Crystals of two elements: density and mean nearest-neighbour distance

We ran PET-OMat-S in UPET 0.3.1 on 10 crystals of two elements. What came out is the density and mean nearest-neighbour distance you see in the table. The mean atomic mass is here for reference. It's fixed by the formula, not computed.

| crystal | mean atomic mass (u) | density (g/cm³) | mean nearest-neighbour distance (Å) |
|---|---|---|---|
| SiO2 (Imma) | 20.0 | 1.8 | 1.62 |
| TiAl4 (Immm) | 31.2 | 3.2 | 2.75 |
| CuP2 (P2_1/c) | 41.8 | 4.3 | 2.23 |
| Cu3As2 (Pn-3m) | 68.1 | 6.4 | 2.43 |
| MoAs (I4_1md) | 85.4 | 8.7 | 2.56 |
| Ti3Bi (P6_3/mmc) | 88.1 | 7.7 | 2.88 |
| CaLa (P4/mmm) | 89.5 | 3.8 | 3.71 |
| DyP (rock salt) | 96.7 | 7.1 | 2.83 |
| LaIn (I4/mmm) | 126.9 | 6.9 | 3.31 |
| IrBi2 (P2_1/c) | 203.4 | 13.1 | 2.75 |

Now compare the density with the mean atomic mass. A higher density mostly comes with a higher mean atomic mass. The trend isn't perfect. Compare MoAs with LaIn. Density: 8.7 g/cm³ and 6.9 g/cm³. Mean atomic mass: 85.4 u and 126.9 u. So MoAs has the higher density, but its mean atomic mass is lower. Why is LaIn less dense than MoAs? Its atoms are heavier, after all. The answer is space. Each atom in LaIn takes 30.7 Å³, against 16.4 Å³ in MoAs. Density is mean atomic mass over volume per atom. So the extra room wins. For the density, the two ends are IrBi2 at 13.1 g/cm³ and SiO2 at 1.8 g/cm³.